### Point defects in crystals that contain lanthanum: maximum shift of a host atom and maximum gap near the Fermi level

The table lists the maximum shift of a host atom and maximum gap near the Fermi level of 12 point defects in crystals that contain lanthanum. All values were calculated with PBE in VASP 6.6.1.

```
crystal     crystal structure                                             defect  max. shift of a host atom (Å)  max. gap near the Fermi level (eV)
LaYAl2O6                  R32                 Y-on-La antisite, cell of 40 atoms                           0.10                                 4.7
La5YO9                   P3m1         La vacancy (site 5 of 5), cell of 44 atoms                           0.70                                 3.9
LaScAl2O6                Imm2                       La vacancy, cell of 39 atoms                           0.12                                 3.9
LaYTa2O8                   P2         Ta vacancy (site 1 of 2), cell of 23 atoms                           0.40                                 3.1
LaYO3                      Cm                   H interstitial, cell of 31 atoms                           0.46                                 3.0
La3YO6                   P3m1          O vacancy (site 4 of 6), cell of 29 atoms                           0.11                                 2.8
LaTaO4                 P2_1/c                       Ta vacancy, cell of 23 atoms                           1.37                                 2.5
CaLaAlO4                 I4mm         O vacancy (next to 2 Al), cell of 34 atoms                           0.07                                 2.3
LaScNb2O8                 I-4                   O interstitial, cell of 25 atoms                           0.29                                 2.2
LaAlO3                   R-3c                        O vacancy, cell of 39 atoms                           0.05                                 2.2
LaNbSi2O8               I-4m2  Nb-on-Si antisite (site 1 of 2), cell of 36 atoms                           0.17                                 1.9
La3CuGeSe7               P6_3         Se vacancy (site 3 of 3), cell of 23 atoms                           0.44                                 1.2
```

Is the maximum gap near the Fermi level related to the maximum shift of a host atom here? The table shows no clear link. Take the 5 crystals that contain yttrium. Their maximum gap near the Fermi level is 3.5 eV on average. The remaining crystals average 2.3 eV. Of all the crystals, the Y-on-La antisite in LaYAl2O6 has the largest maximum gap near the Fermi level. It is 4.7 eV. At the other end stands the Se vacancy in La3CuGeSe7, with 1.2 eV.